The table below gives the elastic constant C44, minimum optical phonon frequency and effective electron mass of 11 crystals of space group P3m1, all calculated with r2SCAN in VASP 6.6.1.

\begin{tabular}{lrrr}
\hline
crystal & C44 (GPa) & min. optical phonon at Γ (cm⁻¹) & electron mass (mₑ) \\
\hline
MgBeCd2Te4 & 12.8 & 23.74 & 0.149 \\
Cd2SeS & 13.4 & 28.65 & 0.121 \\
Mg2SeS & 17.8 & 76.48 & 0.252 \\
AlInSbP & 25.5 & 52.67 & 0.102 \\
AlGa2Sb3 & 29.6 & 39.16 & 0.045 \\
Al3AsP2 & 44.0 & 84.42 & 0.324 \\
AlBSbP & 46.9 & 93.96 & 0.264 \\
Al3P2N & 49.8 & 99.88 & 0.213 \\
MgGeN2 & 60.8 & 165.04 & 0.159 \\
YScInN3 & 93.3 & 106.23 & 0.491 \\
YScAlN3 & 127.3 & 147.17 & 0.311 \\
\hline
\end{tabular}

There is a tendency for the elastic constant C44 to be higher in crystals whose minimum optical phonon frequency is higher. Mg2SeS and AlGa2Sb3 go against this. The minimum optical phonon frequency of Mg2SeS is higher (76.48 cm⁻¹ against 39.16 cm⁻¹), but its elastic constant C44 is lower (17.8 GPa against 29.6 GPa). Of the crystals, 4 contain nitrogen. Their mean elastic constant C44 is 82.8 GPa, that of the others 27.1 GPa.